## Crystals of three elements: mean nearest-neighbour distance, formation energy and density

Using Quantum ESPRESSO at the PBEsol level, the mean nearest-neighbour distance, formation energy and density were obtained for 11 crystals of three elements. They are listed below. The mean atomic mass needs no calculation beyond the formula itself.

| crystal | mean nearest-neighbour distance (Å) | formation energy (eV/atom) | density (g/cm³) | mean atomic mass (u) |
|---|---|---|---|---|
| CuPbTe2 (P4/mmm) | 2.9485 | 0.0999 | 8.1 | 131.5 |
| BaSrCa8 (P4/m) | 3.8515 | 0.0180 | 2.1 | 54.6 |
| InAgAu2 (Amm2) | 2.8783 | -0.1379 | 14.5 | 154.2 |
| TlCuSe2 (I-42d) | 2.4647 | -0.2005 | 7.0 | 106.5 |
| In5CuTe8 (C2) | 2.7170 | -0.2511 | 5.9 | 118.5 |
| Al4SbP3 (Amm2) | 2.4044 | -0.4032 | 3.0 | 40.3 |
| Pt6Si2Ge (P-6) | 2.4560 | -0.5779 | 16.5 | 144.4 |
| NbRuO4 (Pmn2_1) | 1.9332 | -1.9322 | 6.4 | 43.0 |
| TaNb3O8 (P2/m) | 1.9981 | -2.6363 | 7.0 | 49.0 |
| TaAlO4 (Cmmm) | 1.9426 | -2.9592 | 7.3 | 45.3 |
| Ca4Al6O13 (I-43m) | 1.8718 | -3.0708 | 2.6 | 23.1 |

Where the formation energy is higher, the mean nearest-neighbour distance is mostly larger too. The tendency does not hold for CuPbTe2 and BaSrCa8. Although CuPbTe2 has the higher formation energy of the two (0.0999 eV/atom, 0.0180 eV/atom), its mean nearest-neighbour distance of 2.9485 Å is smaller than the 3.8515 Å of BaSrCa8. The extremes of mean nearest-neighbour distance are BaSrCa8 with 3.8515 Å and Ca4Al6O13 with 1.8718 Å.